Mean nearest-neighbour distance, density and density of states near the Fermi level of crystals that contain nitrogen

Below are the mean nearest-neighbour distance, density and density of states near the Fermi level of 14 crystals that contain nitrogen. All values were calculated with TPSS using VASP.

| crystal | mean nearest-neighbour distance (Å) | density (g/cm³) | DOS within 0.2 eV of the Fermi level (states/eV per atom) |
|---|---|---|---|
| ZrHfN2 (P-6m2) | 2.2754 | 10.421 | 0.3 |
| Zr2HfN3 (P-3m1) | 2.2690 | 9.343 | 0.3 |
| In4AsN3 (Pmm2) | 2.2501 | 6.438 | 0.1 |
| ZrMoN2 (P-3m1) | 2.2297 | 8.020 | 0.3 |
| WN (WC type) | 2.2068 | 15.835 | 0.5 |
| ZrHfTi2N4 (P4/mmm) | 2.1976 | 8.065 | 0.4 |
| ZrNb2WN4 (P3m1) | 2.1972 | 9.765 | 0.4 |
| MoN (WC type) | 2.1890 | 8.954 | 0.6 |
| HfN (wurtzite) | 2.1204 | 10.840 | 0.7 |
| Ta2NbN3 (P-6) | 2.0901 | 11.933 | 0.1 |
| InNi3N (Pm-3m) | 2.0844 | 8.873 | 0.4 |
| V4CN3 (Pm-3m) | 2.0609 | 6.113 | 0.8 |
| TaN (wurtzite) | 1.9733 | 12.387 | 0.2 |
| Al3PN2 (P3m1) | 1.9712 | 2.908 | 0.1 |

Across these crystals, the mean nearest-neighbour distance does not follow the density in any obvious direction. None of the other crystals reaches the density of WN, which is 15.835 g/cm³, and none goes below that of Al3PN2, which is 2.908 g/cm³.